Listed here are 9 phosphorus vacancies in crystals that contain phosphorus, each with its maximum atomic spin moment and gap between filled and empty levels as calculated in VASP 6.6.1 at the PBEsol level.

```
crystal     crystal structure                                     defect  max. spin moment of an atom (μB)  gap between filled and empty levels (eV)
Al2InBP4                   Cm  P vacancy (site 3 of 4), cell of 31 atoms                               0.1                                      0.00
Al4GaP5                    Cm  P vacancy (site 2 of 5), cell of 29 atoms                               0.1                                      0.00
AgPS3                    C2/m                P vacancy, cell of 29 atoms                               0.1                                      0.04
Si2P2S                 Cmc2_1                P vacancy, cell of 29 atoms                               0.2                                      0.16
Cs3P2Cl9                P-3m1                P vacancy, cell of 27 atoms                               0.2                                      0.00
KNiPS4               P4_2/mnm                P vacancy, cell of 27 atoms                               0.3                                      0.15
B2PN                      R3m                P vacancy, cell of 51 atoms                               0.3                                      0.59
MgTi2P2O10             P2_1/c                P vacancy, cell of 29 atoms                               0.4                                      0.68
CsSbP2O8                  P-3                P vacancy, cell of 35 atoms                               0.4                                      0.93
```

As a rule of thumb for this table, a larger maximum atomic spin moment goes along with a larger gap between filled and empty levels, though not in every case. The P vacancy in Cs3P2Cl9 and the P vacancy in AgPS3 break the pattern: the P vacancy in Cs3P2Cl9 has the larger maximum atomic spin moment of the two (0.2 μB versus 0.1 μB), and still its gap between filled and empty levels (0.00 eV) is smaller than that of the P vacancy in AgPS3 (0.04 eV).